## Calculated change in volume per atom and distance to the site's neighbours of titanium-doped crystals

All change in volume per atom and distance to the site's neighbours values in the following table come from PET-OMat-S calculations in UPET. The table covers 8 titanium-doped crystals.

| crystal | crystal structure | defect | change in volume (%) | mean distance to neighbours (Å) |
|---|---|---|---|---|
| Li2InFeO4 | I-4m2 | Ti-doped, cell of 32 atoms | 0.766 | 2.020 |
| CrMoCN | P3m1 | Ti-doped, cell of 36 atoms | −0.081 | 2.160 |
| Nb2C | CdI2 type | Ti-doped, cell of 27 atoms | −0.453 | 2.165 |
| Co | hcp | Ti-doped, cell of 36 atoms | 0.960 | 2.534 |
| NbSi2 | P6_422 | Ti-doped, cell of 27 atoms | −0.444 | 2.698 |
| HfRh3 | Cu3Au type | Ti-doped, cell of 32 atoms | −0.788 | 2.742 |
| ZrNi5 | F-43m | Ti-doped, cell of 24 atoms | −1.379 | 2.758 |
| ZrCu5 | F-43m | Ti-doped, cell of 24 atoms | −1.286 | 2.838 |

No crystal in the table has a distance to the site's neighbours above that of Ti-doped ZrCu5 (2.838 Å) or below that of Ti-doped Li2InFeO4 (2.020 Å). Crystals with a larger change in volume per atom mostly have a smaller distance to the site's neighbours. There are exceptions, such as Ti-doped Co and Ti-doped CrMoCN: Ti-doped Co has the larger change in volume per atom (0.960 % against −0.081 %), yet its distance to the site's neighbours is larger (2.534 Å against 2.160 Å).